The table lists the bulk modulus and lattice parameter c of 11 crystals with the wurtzite structure, calculated with AM05 in SIESTA.

```
crystal,bulk modulus (GPa),c (Å)
AlN,199.18,4.9921
GaN,181.24,5.2065
BSb,98.35,6.1137
InP,63.76,6.8575
CdS,56.41,6.7566
InAs,53.81,7.1083
AlSb,53.04,7.1854
GaSb,49.60,7.1521
CdSe,49.23,7.0874
InSb,41.44,7.6170
CdTe,36.16,7.5788
```

The largest lattice parameter c in the table is found for InSb (7.6170 Å), the smallest for AlN (4.9921 Å). In general, a higher bulk modulus goes with a smaller lattice parameter c in this table, although the relation does not hold for every pair. An exception to this tendency is AlSb: its bulk modulus is higher than that of CdSe (53.04 GPa against 49.23 GPa), yet its lattice parameter c is larger (7.1854 Å against 7.0874 Å).